Table of maximum atomic spin moments for crystals of two elements

Listed here are 7 crystals of two elements with their maximum atomic spin moments. The values come from calculations with HSE06, run in the unnamed plane-wave code. Structural relaxation preceded these calculations and was done with PBE. Being fixed by the formula, the mean atomic mass is listed for reference and was not calculated.

```
crystal  structure  mean atomic mass (u)  max. spin moment of an atom (μB)
VO2         rutile                  27.6                              0.84
FeSi        P6/mmm                  42.0                              2.44
FeSi     rock salt                  42.0                              2.92
MnS      NiAs type                  43.5                              4.30
MnSe     NiAs type                  67.0                              4.40
MnTe     NiAs type                  91.3                              4.44
FeTe     NiAs type                  91.7                              3.33
```

The maximum atomic spin moment ranges from 0.84 μB for VO2 to 4.44 μB for MnTe. A larger maximum atomic spin moment goes, on the whole, with a higher mean atomic mass. Compared with FeTe, MnSe has a larger maximum atomic spin moment, 4.40 μB against 3.33 μB. Even so, its mean atomic mass of 67.0 u is lower than that of FeTe, 91.7 u. Averaged over the 3 crystals that contain manganese, the maximum atomic spin moment is 4.38 μB, against 2.38 μB for the rest. Replacing one element by the next in its group raises the maximum atomic spin moment at each step: MnS 4.30 μB, MnSe 4.40 μB, MnTe 4.44 μB.